Exercise: work function and density of states near the Fermi level of films with (11-20) faces

We consider 12 films with (11-20) faces. For each of them, work function and density of states near the Fermi level were calculated with PBE, using VASP. All crystal structures had been optimized with PBEsol before the calculations.

| crystal | crystal structure | film | work function (eV) | DOS within 0.2 eV of the Fermi level (states/eV per atom) |
|---|---|---|---|---|
| AlAs(11-20) | – | 9 Å, As at the surface | 5.1 | 0.25 |
| CdGeAsP(11-20) | R3m | 6.1 Å | 5.0 | 0.51 |
| ScAl2P3(11-20) | P-6m2 | 7.2 Å | 4.8 | 0.29 |
| Co3Ge2(11-20) | P-6m2 | 3.9 Å | 4.8 | 1.23 |
| CoNiSi2Ge2(11-20) | R3m | 3.9 Å | 4.5 | 0.55 |
| NbSi2B(11-20) | R3m | 4.7 Å | 4.4 | 0.48 |
| Al2CS(11-20) | R3m | 8.5 Å | 4.0 | 0.26 |
| Ti(11-20) | P6/mmm | 4.5 Å | 3.9 | 2.24 |
| TaVC(11-20) | P3m1 | 7.5 Å | 3.6 | 0.78 |
| Ca2MgAgSi2(11-20) | – | 9 Å, Ag at the surface | 3.5 | 0.42 |
| ZrTiC2(11-20) | R-3m | 9.6 Å | 3.4 | 0.37 |
| LiMoO2(11-20) | R-3m | 4.1 Å | 3.0 | 0.49 |

- For Ti(11-20) the density of states near the Fermi level is 2.24 states/eV per atom, the highest value in the table. For AlAs(11-20) it is 0.25 states/eV per atom, the lowest value.
- Plotting the work function against the density of states near the Fermi level would give a scattered picture. In this table the two show no clear connection.
- Split the table into two groups. The 3 crystals that contain aluminium have a mean density of states near the Fermi level of 0.27 states/eV per atom. The others have a mean of 0.79 states/eV per atom.